Calculated gap between filled and empty levels, distance to the site's neighbours, change in volume per atom and maximum atomic spin moment of point defects in crystals that contain silicon

We report the gap between filled and empty levels, distance to the site's neighbours, change in volume per atom and maximum atomic spin moment of 6 point defects in crystals that contain silicon. Every value results from a calculation with PBE in VASP 6.6.1.

```
crystal    crystal structure                      defect  gap between filled and empty levels (eV)  mean distance to neighbours (Å)  change in volume (%)  max. spin moment of an atom (μB)
Si3Ge2O10                 C2  Al-doped, cell of 30 atoms                                      0.00                             1.75                   2.6                              0.16
CoSi                   P2_13                      25% Al                                      0.00                             2.57                   2.8                              0.26
HfSi2SnO8              I-4m2  Sb-doped, cell of 48 atoms                                      0.00                             2.26                   0.8                              0.28
BaSiN2                  Cmce   S-doped, cell of 32 atoms                                      0.02                             2.23                   4.3                              0.09
Si3Ge3N8                  Pm                     12.5% C                                      0.17                             1.84                   2.8                              0.35
SiO2                  P3_221  Sb-doped, cell of 27 atoms                                      0.61                             1.99                   5.8                              0.21
```

A larger change in volume per atom mostly goes with a larger gap between filled and empty levels in this set. One exception is S-doped BaSiN2: its change in volume per atom is larger than that of Si3Ge3N8 with 12.5% C (4.3 % against 2.8 %), yet its gap between filled and empty levels is smaller (0.02 eV against 0.17 eV).